### Calculated electron affinity and ionisation energy of films with (110) faces

The table below lists the electron affinity and ionisation energy of 10 films with (110) faces, as calculated with HSE06 in VASP. The geometries were taken from an earlier relaxation with LDA.

```
crystal       crystal structure    film  electron affinity (eV)  ionisation energy (eV)
K3Sb(110)                 Fm-3m  17.4 Å                   1.943                     3.0
ScInN2(110)              P4/mmm   9.0 Å                   3.118                     4.2
GaSb(110)           zinc blende  17.1 Å                   3.710                     4.8
InSb(110)           zinc blende   9.1 Å                   3.575                     4.9
InCuTe2(110)              I-42d   6.5 Å                   4.426                     5.3
ZnTe(110)           zinc blende  10.6 Å                   3.088                     5.6
CdTe(110)           zinc blende  11.4 Å                   3.496                     5.7
InAlN2(110)               I-42d   6.6 Å                   3.771                     5.9
ZnSe(110)           zinc blende  11.8 Å                   3.227                     6.2
BeSe(110)           zinc blende   3.6 Å                   2.519                     6.9
```

The ionisation energy and the electron affinity do not appear to be related in any clear way here. The 4 crystals that contain indium have a mean electron affinity of 3.723 eV, the others one of 2.997 eV.